## Calculated density of states near the Fermi level and work function of films with (110) faces

Each row holds one of 9 films with (110) faces, together with its density of states near the Fermi level and work function. The values come from LDA calculations run in SIESTA 5.4.2. These calculations start from structures that had already been relaxed with PBEsol.

| crystal | crystal structure | film | DOS within 0.2 eV of the Fermi level (states/eV per atom) | work function (eV) |
|---|---|---|---|---|
| TiVC2(110) | P4/mmm | 6.3 Å | 0.272 | 4.113 |
| TaNbC2(110) | P4/mmm | 11.1 Å | 0.347 | 3.777 |
| LiGaPd2(110) | Heusler | 10.5 Å | 0.354 | 4.292 |
| Li2AgGe(110) | Heusler | 8.7 Å | 0.382 | 3.309 |
| MnNiSb(110) | half-Heusler | 8.2 Å | 0.404 | 4.370 |
| Al2NiRu(110) | P4/mmm | 6.3 Å | 0.490 | 4.891 |
| Ni3Sn2Bi2(110) | C2/m | 3.9 Å | 0.707 | 4.198 |
| VNi2(110) | Immm | 10.2 Å | 0.916 | 4.934 |
| Mn5Al3Co10Sn2(110) | – | 10 Å, Sn at the surface | 0.916 | 4.643 |

Across the table, a higher density of states near the Fermi level is mostly found in crystals whose work function is larger. For TiVC2(110) and Li2AgGe(110) the tendency is reversed: work function 4.113 eV against 3.309 eV, density of states near the Fermi level 0.272 states/eV per atom against 0.382 states/eV per atom, so TiVC2(110) has the larger work function but the lower density of states near the Fermi level. With work function values of 4.891 eV and 4.934 eV, Al2NiRu(110) and VNi2(110) are almost alike in this respect. Their density of states near the Fermi level, however, differs clearly, at 0.490 states/eV per atom and 0.916 states/eV per atom.